**Results for band gaps of crystals of three elements**

The table lists the band gaps of 11 crystals of three elements, as calculated with PBE0@PBE in GPAW 26.7.0. Before the values were calculated, the structures were relaxed with PBE. The mean atomic mass in the table is not a result of the calculations but follows from the formula.

| crystal | structure | mean atomic mass (u) | band gap (eV) |
|---|---|---|---|
| Na2MoO4 | spinel | 29 | 6.909 |
| MgZnO2 | Pmc2_1 | 30 | 4.474 |
| YNbO4 | C2/c | 41 | 6.362 |
| Zr5SiN8 | I-4 | 43 | 3.157 |
| SrZrO3 | I4/mcm | 45 | 6.211 |
| GaInO3 | P6_3/mmc | 47 | 3.554 |
| LuAlO3 | R3m | 50 | 6.180 |
| SrMg2Sb2 | P-3m1 | 76 | 2.200 |
| Cd4Se3S | Cm | 90 | 2.049 |
| Ag2PbO2 | C2/c | 91 | 3.170 |
| AgBiS2 | R-3m | 95 | 1.738 |

Crystals with a higher mean atomic mass tend to have a smaller band gap. One exception is given by LuAlO3, whose mean atomic mass (50 u) is higher than that of Zr5SiN8 (43 u) while its band gap (6.180 eV) is larger than that of Zr5SiN8 (3.157 eV). Of all entries, Na2MoO4 has the largest band gap, at 6.909 eV, while AgBiS2 has the smallest, at 1.738 eV. Averaged over the 7 crystals that contain oxygen, the band gap is 5.266 eV, while the remaining crystals average 2.286 eV.